### Minimum optical phonon frequency, lattice parameter a and density of states near the Fermi level across a set of crystals with the Heusler structure

Using GPAW 26.7.0 at the WC level, we computed the minimum optical phonon frequency, lattice parameter a and density of states near the Fermi level of 7 crystals with the Heusler structure. The table collects these results.

```
crystal  min. optical phonon at Γ (cm⁻¹)  a (Å)  DOS within 0.2 eV of the Fermi level (states/eV per atom)
LiAg2Sb                             81.1  6.654                                                      0.120
LiAl2Cu                            181.8  6.011                                                      0.224
LiAl2Pd                            194.1  6.069                                                      0.225
LiAl2Pt                            192.1  6.062                                                      0.240
LiAl2Ni                            216.9  5.854                                                      0.248
LiInAg2                             92.4  6.515                                                      0.273
LiSc2Rh                            150.9  6.500                                                      0.630
```

- Compare the minimum optical phonon frequency with the lattice parameter a: where the first is higher, the second is usually smaller.
- Compare LiAl2Pd with LiAl2Cu. Although LiAl2Pd has the higher minimum optical phonon frequency of the two (194.1 cm⁻¹ against 181.8 cm⁻¹), its lattice parameter a of 6.069 Å is larger than the 6.011 Å of LiAl2Cu.
- Averaged over the 4 crystals that contain aluminium, the minimum optical phonon frequency is 196.2 cm⁻¹. For the remaining crystals the average is 108.1 cm⁻¹.